The following table gives calculated values for 6 crystals that contain tellurium: the bulk modulus and mean nearest-neighbour distance, obtained with PBEsol+U in VASP.

| crystal | structure | bulk modulus (GPa) | mean nearest-neighbour distance (Å) |
|---|---|---|---|
| Ba2ZnTeO6 | Fm-3m | 130.96 | 2.15 |
| HgZnTe2 | P-4m2 | 46.03 | 2.68 |
| BaSrZnTeO6 | F-43m | 135.29 | 2.13 |
| Sr2ZnTeO6 | Fm-3m | 140.26 | 2.11 |
| Zn2TeSe | P3m1 | 56.07 | 2.46 |
| MgMnTeSe | Pmm2 | 43.61 | 2.63 |

Of the crystals in the table, HgZnTe2 has the largest mean nearest-neighbour distance (2.68 Å) and Sr2ZnTeO6 has the smallest mean nearest-neighbour distance (2.11 Å). Crystals with a higher bulk modulus tend to have a smaller mean nearest-neighbour distance, though not without exception. Compare HgZnTe2 with MgMnTeSe: the bulk modulus is higher for HgZnTe2 (46.03 GPa) than for MgMnTeSe (43.61 GPa), while the mean nearest-neighbour distance of HgZnTe2 (2.68 Å) is larger than that of MgMnTeSe (2.63 Å). This is an exception to the tendency.